**Calculation record: maximum zone-centre phonon frequency without LO shift, formation energy and elastic constant C11 of crystals that contain potassium**

The table lists the calculated maximum zone-centre phonon frequency without LO shift, formation energy and elastic constant C11 of 10 crystals that contain potassium. All values were obtained with SevenNet-0 in SevenNet 0.13.0.

| crystal | structure | max. phonon at Γ, no LO shift (cm⁻¹) | formation energy (eV/atom) | C11 (GPa) |
|---|---|---|---|---|
| KHf2BiO6 | P4/mmm | 743 | -2.6672 | 291 |
| KNaSb2O6 | R3 | 620 | -1.6725 | 158 |
| KMnCuN2 | P-4m2 | 450 | -0.0824 | 142 |
| KLaO2 | P6_3/mmc | 461 | -2.4967 | 140 |
| KAuSeO6 | P312 | 629 | -0.5588 | 128 |
| KLiNb2Se4 | P-3m1 | 276 | -1.0366 | 120 |
| K2Li2Ta3NbO12 | R3 | 911 | -2.6156 | 101 |
| KLiNb2O6 | R3 | 874 | -2.4496 | 95 |
| KNaO | half-Heusler | 221 | -1.0727 | 82 |
| KPbAs | P4_2/mmc | 272 | 0.0245 | 70 |

K2Li2Ta3NbO12 shows the highest maximum zone-centre phonon frequency without LO shift in the table, 911 cm⁻¹. The lowest maximum zone-centre phonon frequency without LO shift, 221 cm⁻¹, belongs to KNaO. Ordering the crystals by formation energy shows that the maximum zone-centre phonon frequency without LO shift is generally lower where the formation energy is higher. Compared with KNaO, KMnCuN2 has a higher formation energy (-0.0824 eV/atom against -1.0727 eV/atom) but a maximum zone-centre phonon frequency without LO shift that is higher (450 cm⁻¹ against 221 cm⁻¹). This pair runs against the tendency. The 7 crystals that contain oxygen have a mean maximum zone-centre phonon frequency without LO shift of 637 cm⁻¹, the others a mean of 333 cm⁻¹. KLaO2 and KLiNb2O6 have nearly the same formation energy (-2.4967 eV/atom and -2.4496 eV/atom) but clearly different maximum zone-centre phonon frequencies without LO shift (461 cm⁻¹ and 874 cm⁻¹).